Calculated density of states near the Fermi level and net spin moment per atom of crystals that contain arsenic

The table lists 8 crystals that contain arsenic with their density of states near the Fermi level and net spin moment per atom. We calculate all values with PBEsol in SIESTA 5.4.2.

```
crystal,structure,DOS within 0.2 eV of the Fermi level (states/eV per atom),net moment per atom (μB)
Fe2AsI,R3m,0.94,1.08
Cr3RuAs4,P2/m,0.56,0.97
Cr3MoAs4,P2/m,0.67,0.95
CsFe2SiAs,I4mm,0.85,0.48
CaCo2As2,I4/mmm,0.56,0.25
CaCoAgAs2,I-4m2,0.76,0.19
LaCoAsO,P4/nmm,0.38,0.11
LaCoAs3,C2/m,0.53,0.11
```

Crystals with a higher density of states near the Fermi level mostly have a larger net spin moment per atom as well. Cr3RuAs4 has a density of states near the Fermi level of 0.56 states/eV per atom and a net spin moment per atom of 0.97 μB. CaCoAgAs2 has a higher density of states near the Fermi level, 0.76 states/eV per atom. Its net spin moment per atom, 0.19 μB, is nonetheless smaller. This pair goes against the trend.

Group the crystals. Those that contain cobalt (4 of them) average 0.56 states/eV per atom in density of states near the Fermi level. The remaining ones average 0.76 states/eV per atom. Fe2AsI has the highest density of states near the Fermi level in the table, at 0.94 states/eV per atom. LaCoAsO has the lowest, at 0.38 states/eV per atom. We cannot tell from these calculations whether all the crystals can be made. Some of them are so far only on paper.